Band gaps calculated for crystals that contain lead

The following table contains band gaps for 9 crystals that contain lead. The values were calculated with Quantum ESPRESSO at the rev-vdW-DF2 level. Unlike the other values, the mean atomic mass follows from the chemical formula.

```
crystal,band gap (eV),mean atomic mass (u)
Si6Ge3Pb2C5 (P3m1),0.00,53.80
ZnPbO2 (P4/nmm),1.29,76.14
SnPb3O6 (R3),1.57,83.63
MgPbSeS (Amm2),0.34,85.63
PbP (P-3m1),0.00,119.09
Pb8SeS7 (Fmm2),1.03,122.56
Pb4SeS3 (Imm2),0.95,125.49
ZrPbTe3 (R3m),0.00,136.24
HgPbSe2 (P3m1),0.36,141.43
```

The band gap and the mean atomic mass do not appear to be related in any clear way here.